The table below collects the outward shift of the neighbours and density of states near the Fermi level for 11 point defects in crystals that contain phosphorus. Every value comes from an r2SCAN calculation carried out in the unnamed code.

```
crystal     crystal structure                                                                              defect  mean outward shift of neighbours (Å)  DOS within 0.4 eV of the Fermi level (states/eV per atom)
In4As2PN                  R3m                                          As vacancy (site 1 of 2), cell of 31 atoms                                 -0.16                                                       0.12
MgZn2As2P4              P-42m                                                        Mg vacancy, cell of 35 atoms                                 -0.14                                                       0.27
TiZn3AgP4               P-43m                                                        Ti vacancy, cell of 35 atoms                                 -0.10                                                       0.50
Sn4As3P                 Pm-3m                                  As-on-Sn antisite (next to 6 As), cell of 32 atoms                                 -0.06                                                       0.32
TaNbP2                     Cm                                          Ta vacancy (site 1 of 3), cell of 35 atoms                                 -0.02                                                       0.35
TaNbAsP                  Imm2                                                        Ta vacancy, cell of 35 atoms                                 -0.01                                                       0.37
TiP                 rock salt                                                         P vacancy, cell of 31 atoms                                  0.16                                                       0.63
SrZrNi4P4                C2/m                                           P vacancy (site 1 of 2), cell of 29 atoms                                  0.17                                                       0.42
AlP                 NiAs type                                                  Al-on-P antisite, cell of 72 atoms                                  0.19                                                       0.12
In6Sb2As3P               P3m1                                          As vacancy (site 1 of 3), cell of 35 atoms                                  0.20                                                       0.39
AlB2AsP2                   Cm  P vacancy (3-fold site), +3% biaxial strain in the (10-10) plane, cell of 23 atoms                                  0.86                                                       0.13
```

No clear trend connects the outward shift of the neighbours with the density of states near the Fermi level here.